**Sheets that contain oxygen: effective hole mass and ionisation energy**

Using VASP at the PBE+D3(BJ) level, we calculated the effective hole mass and ionisation energy of 16 sheets that contain oxygen. The values are listed below.

| crystal | form | hole mass (mₑ) | ionisation energy (eV) |
|---|---|---|---|
| Mg4H2O5 | single layer | 0.758 | 3.637 |
| MgCdH4O4 | 2 layers | 1.111 | 4.098 |
| MgH2O2 | 5 layers | 1.026 | 4.406 |
| Sb2Te2O | single layer | 0.478 | 4.540 |
| PbO | 2 layers | 1.977 | 4.686 |
| Tl2O | single layer | 0.222 | 4.755 |
| Bi2S2O | single layer | 0.106 | 5.008 |
| SnO | single layer | 1.013 | 5.397 |
| SrH4O3 | single layer | 1.309 | 5.753 |
| Si3As2O9 | single layer | 7.944 | 6.804 |
| Ti2CO2 | single layer | 5.046 | 6.829 |
| Hg2GeO4 | single layer | 6.551 | 6.837 |
| PtO2 | single layer | 2.825 | 6.998 |
| CuH2SO5 | 2 layers | 2.389 | 7.001 |
| LiIO4 | 2 layers | 2.227 | 8.384 |
| V2O5 | single layer | 3.889 | 8.845 |

- On the whole, the ionisation energy is higher where the effective hole mass is larger.
- Compare MgCdH4O4 with Bi2S2O: MgCdH4O4 has the larger effective hole mass (1.111 mₑ against 0.106 mₑ) but the lower ionisation energy (4.098 eV against 5.008 eV).
- At the top of the range for effective hole mass is Si3As2O9, with 7.944 mₑ. At the bottom is Bi2S2O, with 0.106 mₑ.